Crystals of space group P6_3/mmc: calculated elastic constant C33, volume per atom, density and bulk modulus

For 10 crystals of space group P6_3/mmc, the table gives the elastic constant C33, volume per atom, density and bulk modulus as we calculate them with r2SCAN+rVV10, using the unnamed code.

<table>
<tr><th>crystal</th><th>C33 (GPa)</th><th>volume per atom (Å³)</th><th>density (g/cm³)</th><th>bulk modulus (GPa)</th></tr>
<tr><td>CrB2</td><td>723</td><td>7.71</td><td>5.3</td><td>300.71</td></tr>
<tr><td>WB2</td><td>715</td><td>9.09</td><td>12.5</td><td>340.71</td></tr>
<tr><td>MoB2</td><td>707</td><td>9.09</td><td>7.2</td><td>315.54</td></tr>
<tr><td>VB2</td><td>627</td><td>8.25</td><td>4.9</td><td>277.47</td></tr>
<tr><td>WO2</td><td>63</td><td>11.33</td><td>10.5</td><td>120.39</td></tr>
<tr><td>Pb3BPO3</td><td>53</td><td>17.96</td><td>8.2</td><td>57.11</td></tr>
<tr><td>WTe2</td><td>44</td><td>25.69</td><td>9.5</td><td>40.40</td></tr>
<tr><td>MoTe2</td><td>43</td><td>25.68</td><td>7.6</td><td>39.53</td></tr>
<tr><td>InSe</td><td>35</td><td>29.57</td><td>5.4</td><td>27.88</td></tr>
<tr><td>GaP</td><td>18</td><td>24.66</td><td>3.4</td><td>43.04</td></tr>
</table>

We see elastic constant C33 and bulk modulus move together in most rows: a crystal with a higher elastic constant C33 usually has a higher bulk modulus. MoTe2 and GaP go against this tendency. The elastic constant C33 of MoTe2 is higher (43 GPa against 18 GPa), yet its bulk modulus is lower (39.53 GPa against 43.04 GPa). The mean bulk modulus comes to 258.31 GPa for the 5 crystals that contain boron and to 54.25 GPa for the others.